### Data set of crystals that contain zirconium: density and formation energy

Here you will find 13 crystals that contain zirconium, each with its density and formation energy. None of these values are measured. They come from PBEsol calculations run in the unnamed code.

| crystal | structure | density (g/cm³) | formation energy (eV/atom) |
|---|---|---|---|
| Zr2Si3Ge5 | I-4m2 | 4.379 | 0.2840 |
| Zr3Si3Sb8 | P-6 | 6.761 | 0.0163 |
| Zr3Ag3Hg2 | Pmm2 | 10.650 | −0.0570 |
| ZrHf2SiC4 | P3m1 | 7.575 | −0.1615 |
| ScZrHg6 | P-6m2 | 13.470 | −0.2860 |
| Zr3Al4C6 | R-3m | 4.824 | −0.4921 |
| ZrTa5C6 | P-3m1 | 13.198 | −0.7414 |
| ZrNb3CN3 | Amm2 | 7.996 | −1.2156 |
| ZrHfN | Pmn2_1 | 10.205 | −1.3654 |
| ZrHf2VN4 | Cmmm | 10.610 | −1.6729 |
| Zr3NbN4 | P-6m2 | 7.687 | −1.7227 |
| ZrHf2Pb3O9 | Pmm2 | 9.441 | −2.5473 |
| BaZr2GeO6 | Pmm2 | 5.673 | −2.8719 |

- The highest density here is that of ScZrHg6, 13.470 g/cm³, and the lowest is that of Zr2Si3Ge5, 4.379 g/cm³.
- In this table the formation energy and the density show no clear relation.
- Of the crystals in the table, 3 contain silicon. Their density averages 6.238 g/cm³, while the other crystals average 9.375 g/cm³.